We report calculated volume per atom, formation energy, bulk modulus and Young's modulus for 20 crystals that contain arsenic. Calculations used PET-MAD-S 1.6 in UPET 0.3.1.

```
crystal	structure	volume per atom (Å³)	formation energy (eV/atom)	bulk modulus (GPa)	Young's modulus (GPa)
CsSr2AsI2	P-6m2	40.8	-1.70	21.24	21.3
Ba2SnAs2	Cmc2_1	33.3	-1.09	34.92	47.1
RbKY2Cd2As4	Cm	27.2	-0.89	46.64	65.9
MgSnAsP	I2_12_12_1	26.5	-0.40	54.72	62.6
Al5GaSb4As2	Pm	27.1	-0.35	55.36	80.1
GaIn2As3	Imm2	26.5	-0.39	57.10	76.2
Ga2In2SbAsP2	P1	25.6	-0.33	59.99	82.4
Ga3InAs4	P-43m	24.2	-0.41	60.08	89.9
AlGa5As6	R3	22.9	-0.46	65.61	100.0
Al6GaAs7	R3m	22.9	-0.59	67.79	100.2
AlGa2As2P	Imm2	22.0	-0.53	68.72	105.9
Al5Ga2As5P2	R3m	22.2	-0.59	70.40	105.1
Al5As2P3	Imm2	21.4	-0.68	74.00	111.1
Ga3As2N	Imm2	18.3	-0.32	87.40	133.0
Al5Sb2AsN2	C2	18.5	-0.53	89.08	118.1
NbAs2	C2/m	18.4	-0.61	111.18	179.1
AlGa5As2N4	P3m1	14.5	-0.34	122.09	151.6
Hf2AsP	P6_3/mmc	18.7	-1.35	139.38	204.3
TaNbAs2	Pc	17.5	-0.71	157.34	230.3
TaNb3As2N2	Cm	14.0	-0.83	208.77	342.6
```

The largest volume per atom is found for CsSr2AsI2, the smallest volume per atom for TaNb3As2N2. In most cases the volume per atom is smaller where the bulk modulus is higher.

Hf2AsP deviates from this trend: its bulk modulus (139.38 GPa) exceeds that of Ga3As2N (87.40 GPa), yet its volume per atom (18.7 Å³) is larger than that of Ga3As2N (18.3 Å³). The 4 crystals that contain nitrogen have a mean volume per atom of 16.3 Å³, against 24.8 Å³ for the remainder.